# Band gaps calculated for crystals of four elements

Calculations with HSE03 in VASP 6.6.1 give the band gaps of the 17 crystals of four elements listed in the table below. The structures used here are not relaxed with the present method but had been relaxed earlier with r2SCAN. The mean atomic mass needs no calculation of this kind, since the formula determines it.

```
crystal               mean atomic mass (u)  band gap (eV)
CdHg4Te4Se (I-4)                       150          0.000
ZnCdHgTe3 (Imm2)                       127          0.821
HfAlIrRu (F-43m)                       125          0.472
InAgTeS (I2_12_12_1)                    96          0.954
ZnCu2GeSe4 (I-4)                        73          0.884
InAgW2O8 (P2/c)                         60          3.043
Ba2HfTiO6 (Pmm2)                        60          3.562
BaTi2PbO6 (Amm2)                        54          3.325
LaSc2BiO6 (P4/mmm)                      53          2.575
ScGaIn2N4 (Cm)                          50          1.890
NaLaSn2O6 (I-42m)                       50          3.375
SrTi2PbO6 (Fm-3m)                       49          2.937
YScGa2N4 (P4mm)                         41          1.347
SiGeSn2O8 (Imm2)                        39          3.366
Sc2AlInN4 (Pmm2)                        36          2.135
ScAl3Ga2N6 (Cm)                         29          4.120
Mg2SiGeO6 (Cm)                          25          5.121
```

As a broad tendency, the crystals with the higher mean atomic mass are those with the smaller band gap, but the tendency admits exceptions. The tendency does not hold for Ba2HfTiO6 and Sc2AlInN4. Here the crystal with the higher mean atomic mass, Ba2HfTiO6 (60 u against 36 u), has the larger band gap: 3.562 eV against 2.135 eV. The largest band gap in the table belongs to Mg2SiGeO6 (5.121 eV), the smallest to CdHg4Te4Se (0.000 eV). The 3 crystals that contain tellurium have a mean band gap of 0.592 eV, the others one of 2.725 eV.